Effective hole mass, lattice parameter c and band gap for a set of crystals of space group I-42d that contain tellurium

Using r2SCAN as implemented in the unnamed plane-wave code, the effective hole mass, lattice parameter c and band gap of 16 crystals of space group I-42d that contain tellurium were calculated. The results are shown below.

| crystal | hole mass (mₑ) | c (Å) | band gap (eV) |
|---|---|---|---|
| YCuTe2 | 1.960 | 12.83 | 1.337 |
| Sc2GeTe | 0.934 | 12.74 | 0.717 |
| Sc2SnTe | 0.884 | 13.54 | 0.562 |
| Lu2GeTe | 0.620 | 13.22 | 0.665 |
| Lu2SnTe | 0.541 | 14.11 | 0.547 |
| NaAlTe2 | 0.518 | 10.64 | 2.867 |
| LiInTe2 | 0.389 | 12.67 | 1.911 |
| LiGaTe2 | 0.363 | 11.84 | 2.083 |
| AlAgTe2 | 0.312 | 12.10 | 1.692 |
| Zn2TeSe | 0.298 | 11.77 | 1.734 |
| ZnBeTe2 | 0.275 | 11.69 | 2.377 |
| MgHgTe2 | 0.267 | 13.10 | 1.236 |
| AlAuTe2 | 0.175 | 12.24 | 0.729 |
| GaCuTe2 | 0.171 | 12.02 | 0.724 |
| AgInTe2 | 0.148 | 12.84 | 0.549 |
| Ga2GeTe | 0.099 | 11.94 | 0.690 |

As a rule, though with some exceptions, the crystals with the larger lattice parameters c have the smaller band gaps. Not every pair follows the pattern. For YCuTe2 and Ga2GeTe, the lattice parameters c are 12.83 Å and 11.94 Å, so YCuTe2 has the larger lattice parameter c, yet the band gaps are 1.337 eV and 0.690 eV, and the band gap of YCuTe2 is the larger one. For the 3 crystals in the table that contain aluminium, the mean lattice parameter c comes to 11.66 Å. The remaining crystals have a mean of 12.64 Å. Of all entries, NaAlTe2 has the smallest lattice parameter c at 10.64 Å, and Lu2SnTe the largest at 14.11 Å. AlAgTe2 and GaCuTe2 differ little in lattice parameter c (12.10 Å and 12.02 Å) but clearly in band gap (1.692 eV and 0.724 eV).